**Calculation of band gap and formation energy for crystals that contain zinc**

For 10 crystals that contain zinc, the band gap and formation energy were calculated with Quantum ESPRESSO at the PBEsol level. The results are given in the table. The mean atomic mass was determined from the formula of each crystal, not from the calculations.

```
crystal	structure	band gap (eV)	formation energy (eV/atom)	mean atomic mass (u)
ZnPtTeSe	P4/mmm	0.000	-0.1998	117
ZnPbSe2	P6_3mc	0.796	-0.4271	108
ZnSnP2	P-4m2	0.490	-0.1832	62
Zn3Ni10Si3	Amm2	0.000	-0.4158	54
ZnAlGa	P4mm	0.000	0.0799	54
ZnCd2CuO4	P3m1	0.000	-0.9068	52
TaNbZnO6	P4_2nm	2.529	-2.5202	48
ZnCu2SnO4	P-3m1	0.000	-0.8581	47
MgZnCdO3	C2/m	0.910	-1.6763	42
Na6ZnS4	P6_3mc	2.115	-1.0572	30
```

Where the band gap is larger, the formation energy is mostly lower. ZnSnP2 goes against this: its band gap is larger than that of ZnCd2CuO4 (0.490 eV against 0.000 eV), yet its formation energy is higher (-0.1832 eV/atom against -0.9068 eV/atom). It is known that PBEsol usually underestimates band gaps relative to measurement.